Crystals that contain magnesium: formation energy, mean nearest-neighbour distance, effective electron mass and minimum direct gap

The following table contains calculated values of formation energy, mean nearest-neighbour distance, effective electron mass and minimum direct gap for 9 crystals that contain magnesium. The calculations were carried out in VASP with r2SCAN.

| crystal | structure | formation energy (eV/atom) | mean nearest-neighbour distance (Å) | electron mass (mₑ) | minimum direct gap (eV) |
|---|---|---|---|---|---|
| MgIn2GeO6 | P-6m2 | −1.94 | 1.955 | 0.198 | 0.7 |
| MgZrS3 | Cm | −1.65 | 2.481 | 0.639 | 0.7 |
| Mg2NF | P-3m1 | −1.78 | 2.183 | 0.246 | 0.7 |
| Mg3ZnSe4 | P4/mmm | −1.22 | 2.688 | 0.267 | 1.3 |
| MgTe2 | Pa-3 | −0.71 | 2.832 | 0.513 | 1.4 |
| Mg3Zn3Te5Se | P3m1 | −0.81 | 2.657 | 0.244 | 1.4 |
| K2Mg2SbP | P4mm | −0.74 | 2.994 | 0.249 | 1.7 |
| MgCd3S4 | Pm | −1.01 | 2.497 | 0.197 | 2.1 |
| MgGeO3 | R-3c | −2.18 | 1.787 | 0.346 | 3.2 |

A larger mean nearest-neighbour distance mostly goes with a higher formation energy in this table, but not in every case. Not all crystals follow the trend, as Mg3ZnSe4 and Mg3Zn3Te5Se show. The mean nearest-neighbour distance is larger for Mg3ZnSe4 (2.688 Å versus 2.657 Å), but the formation energy of Mg3ZnSe4, −1.22 eV/atom, is lower than that of Mg3Zn3Te5Se, −0.81 eV/atom. For K2Mg2SbP, the mean nearest-neighbour distance is largest in the table, at 2.994 Å. For MgGeO3, it is smallest, at 1.787 Å.